Listed below are 13 sheets that contain tellurium. For each, the electron affinity, minimum direct gap and ionisation energy were calculated with HSE06, using VASP. Before these calculations, all structures were relaxed with rev-vdW-DF2.

```
crystal                             form  electron affinity (eV)  minimum direct gap (eV)  ionisation energy (eV)
WTe2                parallel, Te over Te                    3.39                    1.628                   5.008
ZnBi2Te4                        2 layers                    4.31                    0.913                   4.992
PbSb2Te4                        2 layers                    4.32                    0.645                   4.968
GeSb2Te4                        2 layers                    4.14                    0.671                   4.752
SnSb2Te4                    single layer                    4.23                    1.003                   5.045
Sb4Te3Se3                       2 layers                    4.56                    0.627                   5.123
Sb2Te2Se                        2 layers                    4.58                    0.490                   5.064
WMoTe4                      single layer                    3.51                    1.580                   5.094
Pb2TeSe                     single layer                    3.29                    1.383                   4.633
FeTe2C2N2                   single layer                    2.72                    2.987                   5.043
PbBi2Te4                        2 layers                    4.35                    0.954                   5.299
Sn2TeSe                     single layer                    3.48                    0.738                   4.160
MoTe2      turned 180°, Te over a hollow                    3.64                    1.589                   5.221
```

As a rule, a larger minimum direct gap comes with a smaller electron affinity. The trend is clear but not strict. SnSb2Te4 and Sn2TeSe form an exception. The minimum direct gap of SnSb2Te4 is 1.003 eV, against 0.738 eV for Sn2TeSe. The electron affinity of SnSb2Te4 is 4.23 eV, which is larger than the 3.48 eV of Sn2TeSe. A mean minimum direct gap of 0.687 eV holds for the 5 crystals that contain antimony. The remaining crystals give a mean of 1.472 eV.